## Work function and density of states near the Fermi level in films with (010) faces, calculated values

The table holds 7 films with (010) faces. It lists their work function and density of states near the Fermi level. VASP 6.6.1 was used to compute these with PBE.

| crystal | crystal structure | film | work function (eV) | DOS within 0.2 eV of the Fermi level (states/eV per atom) |
|---|---|---|---|---|
| TaWMo(010) | – | 14 Å, Mo at the surface | 4.57 | 0.65 |
| WSiGe(010) | Pmmn | 8.1 Å | 4.48 | 0.70 |
| Ta2RuW2Mo(010) | – | 14 Å, Ru at the surface | 4.44 | 0.65 |
| Ni2SiGe(010) | Pmc2_1 | 17.2 Å | 4.36 | 0.44 |
| ZrSi(010) | – | 8 Å, Si at the surface | 3.53 | 0.48 |
| ZrTa2C3(010) | Immm | 9.1 Å | 3.37 | 0.20 |
| Ca4CdAgSi2(010) | – | 8 Å, Cd at the surface | 2.92 | 0.61 |

The work function mostly grows with the density of states near the Fermi level. A few crystals may break this pattern. An exception: Ca4CdAgSi2(010) has a density of states near the Fermi level of 0.61 states/eV per atom, above the 0.44 states/eV per atom of Ni2SiGe(010). Its work function, 2.92 eV, is smaller than the 4.36 eV of Ni2SiGe(010). The density of states near the Fermi level ranges from 0.20 states/eV per atom to 0.70 states/eV per atom. The low end is ZrTa2C3(010). The high end is WSiGe(010).